### Calculated density, elastic constant C11 and longitudinal speed of sound of crystals of two elements

Calculations with PBEsol in SIESTA give the density, elastic constant C11 and longitudinal speed of sound of the 17 crystals of two elements listed in the table below. The mean atomic mass in the table is not a result of the calculations. It follows directly from the formula.

<table>
<tr><th>crystal</th><th>mean atomic mass (u)</th><th>density (g/cm³)</th><th>C11 (GPa)</th><th>longitudinal speed of sound (km/s)</th></tr>
<tr><td>LiPt7 (Fm-3m)</td><td>171.56</td><td>19.6</td><td>366.10</td><td>4.56</td></tr>
<tr><td>Cu3Pt (Cu3Au type)</td><td>96.43</td><td>13.0</td><td>242.41</td><td>4.65</td></tr>
<tr><td>WP (WC type)</td><td>107.41</td><td>12.4</td><td>392.46</td><td>6.08</td></tr>
<tr><td>YTl3 (Cu3Au type)</td><td>175.51</td><td>11.4</td><td>77.02</td><td>2.71</td></tr>
<tr><td>CdCu5 (P6/mmm)</td><td>71.69</td><td>8.9</td><td>210.27</td><td>4.90</td></tr>
<tr><td>TiRu (CsCl type)</td><td>74.47</td><td>8.7</td><td>455.97</td><td>6.71</td></tr>
<tr><td>KPb2 (cubic Laves)</td><td>151.17</td><td>7.1</td><td>30.88</td><td>2.16</td></tr>
<tr><td>La3In (Cu3Au type)</td><td>132.89</td><td>7.0</td><td>64.19</td><td>3.25</td></tr>
<tr><td>CuTe (zinc blende)</td><td>95.57</td><td>6.3</td><td>68.92</td><td>3.40</td></tr>
<tr><td>SnO2 (I4_1/amd)</td><td>50.24</td><td>5.8</td><td>265.57</td><td>5.86</td></tr>
<tr><td>GaSb (zinc blende)</td><td>95.74</td><td>5.5</td><td>78.94</td><td>4.07</td></tr>
<tr><td>Y2Se3 (P-3m1)</td><td>82.95</td><td>5.3</td><td>81.47</td><td>3.94</td></tr>
<tr><td>NaGe2 (CdI2 type)</td><td>56.08</td><td>4.0</td><td>90.00</td><td>3.70</td></tr>
<tr><td>SrB6 (Pm-3m)</td><td>21.78</td><td>3.4</td><td>425.57</td><td>9.20</td></tr>
<tr><td>CO2 (P4_12_12)</td><td>14.67</td><td>3.2</td><td>354.65</td><td>9.96</td></tr>
<tr><td>Mg3P2 (P-3m1)</td><td>26.97</td><td>2.3</td><td>118.84</td><td>6.81</td></tr>
<tr><td>NaH (rock salt)</td><td>12.00</td><td>1.4</td><td>49.33</td><td>6.05</td></tr>
</table>

Of all the crystals in the table, TiRu has the highest elastic constant C11, 455.97 GPa, and KPb2 the lowest, 30.88 GPa. As a broad tendency, the crystals with the higher longitudinal speed of sound are also those with the higher elastic constant C11, but the tendency admits exceptions. The tendency does not hold for NaH and NaGe2. Here the crystal with the higher longitudinal speed of sound, NaH (6.05 km/s against 3.70 km/s), has the lower elastic constant C11: 49.33 GPa against 90.00 GPa. A similar longitudinal speed of sound does not mean a similar elastic constant C11, as TiRu and Mg3P2 show. Their longitudinal speed of sound is 6.71 km/s and 6.81 km/s, their elastic constant C11 455.97 GPa and 118.84 GPa.